**Defect formation energy and maximum atomic spin moment of titanium vacancies**

For 12 titanium vacancies, the table reports defect formation energy and maximum atomic spin moment as obtained from calculations with PBEsol. These calculations were carried out in GPAW.

\begin{tabular}{lrrrr}
\hline
crystal & crystal structure & defect & defect formation energy (eV) & max. spin moment of an atom (μB) \\
\hline
Sr2TiMnO6 & Fm-3m & Ti vacancy, cell of 39 atoms & 12.2 & 2.40 \\
ZrTi3O8 & Pm & Ti vacancy (site 1 of 3), cell of 23 atoms & 13.8 & 0.62 \\
HfTi3O8 & Cmmm & Ti vacancy (site 1 of 2), cell of 23 atoms & 15.4 & 0.32 \\
MgTi2CdO6 & R3 & Ti vacancy (site 2 of 2), cell of 39 atoms & 15.0 & 0.39 \\
Ba2SrTi3O9 & Amm2 & Ti vacancy (site 1 of 3), cell of 29 atoms & 14.9 & 0.27 \\
TiO2 & P6\_422 & Ti vacancy, cell of 26 atoms & 5.1 & 0.28 \\
TiSiC2 & R3m & Ti vacancy, cell of 27 atoms & 7.7 & 0.22 \\
BaTiO3 & Amm2 & Ti vacancy, cell of 29 atoms & 14.6 & 0.28 \\
TiRuTe & half-Heusler & Ti vacancy, cell of 23 atoms & 3.5 & 0.26 \\
Ti2Ni & antifluorite & Ti vacancy, cell of 23 atoms & 1.4 & 0.00 \\
TiC & zinc blende & Ti vacancy, cell of 53 atoms & 8.3 & 0.09 \\
HfTi2WO8 & Cmm2 & Ti vacancy (site 1 of 2), cell of 23 atoms & 3.7 & 0.00 \\
\hline
\end{tabular}

- The Ti vacancy in HfTi3O8 shows the highest defect formation energy in the table, with 15.4 eV. The Ti vacancy in Ti2Ni lies at the other end, with 1.4 eV.
- Where the defect formation energy is higher, the maximum atomic spin moment is usually larger as well.
- The trend does not hold for the Ti vacancy in HfTi3O8 relative to the Ti vacancy in Sr2TiMnO6. The defect formation energy is higher for the Ti vacancy in HfTi3O8 (15.4 eV) than for the Ti vacancy in Sr2TiMnO6 (12.2 eV). The maximum atomic spin moment of the Ti vacancy in HfTi3O8 (0.32 μB) is nonetheless smaller than that of the Ti vacancy in Sr2TiMnO6 (2.40 μB).
- The Ti vacancy in Ba2SrTi3O9 likewise breaks the pattern relative to the Ti vacancy in ZrTi3O8. It has the higher defect formation energy of the two, 14.9 eV compared with 13.8 eV. Its maximum atomic spin moment is nonetheless smaller, 0.27 μB compared with 0.62 μB.

Each defect is taken as neutral. Its energy is defined for atoms exchanged with the pure elements.